Calculated lattice parameter a, longitudinal speed of sound and elastic constant C11 of crystals with the cubic perovskite structure

The following table contains calculated values of the lattice parameter a, longitudinal speed of sound and elastic constant C11 for 9 crystals with the cubic perovskite structure. The calculations were carried out in LAMMPS with rigid-ion Morse.

\begin{tabular}{lrrr}
\hline
crystal & a (Å) & longitudinal speed of sound (km/s) & C11 (GPa) \\
\hline
MgTiO3 & 3.81 & 9.3 & 295.1 \\
SrGeO3 & 3.83 & 7.5 & 287.5 \\
BaSiO3 & 3.84 & 6.9 & 219.6 \\
CaTiO3 & 3.85 & 9.0 & 290.4 \\
BaGeO3 & 3.92 & 6.7 & 247.8 \\
SrTiO3 & 3.92 & 7.7 & 255.2 \\
BaTiO3 & 4.00 & 6.8 & 227.5 \\
CaSnO3 & 4.01 & 7.3 & 315.3 \\
SrZrO3 & 4.16 & 7.8 & 401.2 \\
\hline
\end{tabular}

As a rule, the crystals with the higher longitudinal speed of sound are also those with the higher elastic constant C11. An exception is found in MgTiO3 and SrZrO3: MgTiO3 has the higher longitudinal speed of sound of the two (9.3 km/s against 7.8 km/s), yet its elastic constant C11 is lower than that of SrZrO3 (295.1 GPa against 401.2 GPa). BaSiO3 and BaGeO3 constitute a further counterexample. The higher longitudinal speed of sound is obtained for BaSiO3, at 6.9 km/s compared with 6.7 km/s for BaGeO3. Nevertheless, the elastic constant C11 of BaSiO3 (219.6 GPa) is lower than the 247.8 GPa calculated for BaGeO3. Along MgTiO3 9.3 km/s, CaTiO3 9.0 km/s, SrTiO3 7.7 km/s, BaTiO3 6.8 km/s, where only one element moves down its group, each step is accompanied by a fall in the longitudinal speed of sound. Although the longitudinal speed of sound of SrTiO3 (7.7 km/s) is close to that of SrZrO3 (7.8 km/s), their elastic constant C11 differs clearly: 255.2 GPa against 401.2 GPa. MgTiO3 is found to have the highest longitudinal speed of sound in the table (9.3 km/s), while BaGeO3 has the lowest (6.7 km/s).